Crystals that contain boron: density and volume per atom

The table below covers 17 crystals that contain boron. The density and volume per atom in it were calculated with PBE, using VASP.

| crystal | density (g/cm³) | volume per atom (Å³) |
|---|---|---|
| ScB4N5 (R3m) | 3.6 | 7.31 |
| AlBN2 (R3m) | 3.3 | 8.34 |
| VWB4 (P-6m2) | 8.7 | 8.81 |
| Co10B4TeC (I422) | 8.5 | 9.39 |
| Al3BN4 (Pmm2) | 3.3 | 9.41 |
| Ga2BAsN4 (Pm) | 5.5 | 10.62 |
| ZnBC (P-6m2) | 4.5 | 10.83 |
| AuB3O6 (C2) | 4.3 | 12.44 |
| InB3P4 (R3m) | 3.7 | 15.21 |
| Ga3Pt3BC (Amm2) | 11.0 | 15.45 |
| Os2BSb (P2_1) | 13.1 | 16.32 |
| Al2GaBP4 (Cm) | 2.9 | 18.27 |
| BSb (zinc blende) | 6.0 | 18.40 |
| Al2GaBP4 (P3m1) | 2.9 | 18.56 |
| Pt3Ge3BC (Amm2) | 9.1 | 18.74 |
| Sc3SnB (Pm-3m) | 4.3 | 20.19 |
| InBAs2 (R3m) | 5.4 | 21.31 |

If you try to match volume per atom against density, nothing systematic comes out here. Density is the mean atomic mass divided by the volume per atom. With the mass in u and the volume in Å³, multiplying by 1.6605 gives g/cm³. Averaged over the 4 crystals that contain aluminium, the density is 3.1 g/cm³, while the others come to 6.7 g/cm³. For Co10B4TeC and Al3BN4 the volume per atom hardly differs (9.39 Å³ and 9.41 Å³), while the density clearly does (8.5 g/cm³ and 3.3 g/cm³).